Calculations with PBEsol in VASP 6.6.1 gave the mean nearest-neighbour distance and electron affinity of the 11 single layers listed here.

| crystal | mean nearest-neighbour distance (Å) | electron affinity (eV) |
|---|---|---|
| Pb4Te3Se | 2.942 | 3.58 |
| Pb2TeSe | 2.895 | 3.61 |
| ScSbTe2Se | 2.836 | 4.71 |
| ZrSn2Se6 | 2.693 | 5.60 |
| Hf2SnSe6 | 2.637 | 5.35 |
| Hf3Se2S4 | 2.549 | 5.11 |
| GaIn2Se2S | 2.513 | 4.46 |
| Ga2TeSe | 2.496 | 3.93 |
| PtS2 | 2.375 | 4.55 |
| InF | 2.318 | 3.01 |
| CrCoCl6 | 2.236 | 5.36 |

At 2.942 Å, Pb4Te3Se showed the largest mean nearest-neighbour distance of the table. CrCoCl6 showed the smallest mean nearest-neighbour distance, at 2.236 Å. Comparing electron affinity with mean nearest-neighbour distance for these crystals gave no clear tendency in either direction.